Here we collect maximum atomic spin moment, degree of spin polarisation near the Fermi level and formation energy of 10 crystals that contain titanium, each value calculated with PBEsol using VASP 6.6.1.

```
crystal        structure  max. spin moment of an atom (μB)  degree of spin polarisation (%)  formation energy (eV/atom)
Nd2TiZnO6         P4/mmm                              2.97                               97                       −2.83
Ti2Cr2MoN5           R3m                              2.43                               29                       −1.06
Ti4FeNiIr2          R-3m                              0.93                               19                       −0.66
Ti2MnAl2FeNi2      P-4m2                              0.50                               12                       −0.51
NaTiIN               R3m                              0.67                               12                       −0.84
TiMnCo              Imma                              0.57                               12                       −0.33
Ti3TaN4             Pmm2                              0.43                                6                       −1.54
TiCuBi          P6_3/mmc                              0.60                                6                        0.06
HfTiAg3             P4mm                              0.45                                4                       −0.06
TiCrSiN              R3m                              0.45                                4                       −0.84
```

We see a general tendency for a larger maximum atomic spin moment to go with a higher degree of spin polarisation near the Fermi level. Compare TiCuBi with Ti2MnAl2FeNi2: the maximum atomic spin moment of TiCuBi is larger (0.60 μB against 0.50 μB), and still its degree of spin polarisation near the Fermi level is lower, at 6 % against 12 %.